Volume per atom and elastic constant C13 for a set of crystals that contain carbon

The table below lists the volume per atom and elastic constant C13 of 6 crystals that contain carbon, calculated with PBE+D3 in CP2K 2026.2.

| crystal | structure | volume per atom (Å³) | C13 (GPa) |
|---|---|---|---|
| GePbCS | P3m1 | 20.829 | 8.43 |
| RbC8 | P6/mmm | 13.700 | 13.33 |
| SiSnC2 | R3m | 13.892 | 38.71 |
| SiC | wurtzite | 10.375 | 47.37 |
| SiSnC2 | P6_3mc | 13.314 | 49.57 |
| SiC | P6_3mc | 10.370 | 49.85 |

- The smallest volume per atom belongs to SiC (P6_3mc), at 10.370 Å³. The largest belongs to GePbCS, at 20.829 Å³.
- On the whole, the volume per atom tends to be smaller where the elastic constant C13 is higher.
- Compare SiSnC2 (R3m) and RbC8: the elastic constant C13 is higher for SiSnC2 (R3m) (38.71 GPa, against 13.33 GPa), but the volume per atom is larger (13.892 Å³, against 13.700 Å³).